The table below lists the ionisation energy and band gap of 13 films that contain gallium, as calculated with PBE in CP2K. All structures were first relaxed with PBEsol, and the calculations were then performed on them.

| crystal | crystal structure | film | ionisation energy (eV) | band gap (eV) |
|---|---|---|---|---|
| ScAlGaN3(11-20) | P3m1 | 4.8 Å | 4.5 | 1.40 |
| Ga2SbAs(11-20) | R3m | 8.3 Å | 4.7 | 0.77 |
| Ga3In2As5(100) | C2 | 13.8 Å | 4.7 | 0.85 |
| Al2GaInN4(11-20) | P3m1 | 4.8 Å | 5.3 | 1.12 |
| Ga3Sb2As(11-20) | P3m1 | 4.2 Å | 4.9 | 1.12 |
| Al4GaAs5(100) | I-4 | 9.0 Å | 4.9 | 0.55 |
| GaAlN2(11-20) | R3m | 9.4 Å | 5.7 | 2.10 |
| AlGaAsN(11-20) | P3m1 | 3.6 Å | 5.4 | 2.28 |
| GaAlSb2(11-20) | P3m1 | 4.3 Å | 5.2 | 1.40 |
| AlGaO3(100) | C2/m | 11.7 Å | 6.9 | 3.15 |
| Al3Ga2Sb5(100) | C2 | 14.5 Å | 4.5 | 0.39 |
| GaInO3(11-20) | R3c | 7.9 Å | 7.0 | 1.45 |
| AlGa4As5(100) | I-4 | 9.0 Å | 4.9 | 0.82 |

In general, a larger band gap goes together with a higher ionisation energy. Compare ScAlGaN3(11-20) with Al4GaAs5(100). The band gap is larger for ScAlGaN3(11-20) (1.40 eV, against 0.55 eV), while the ionisation energy of ScAlGaN3(11-20) is lower (4.5 eV, against 4.9 eV).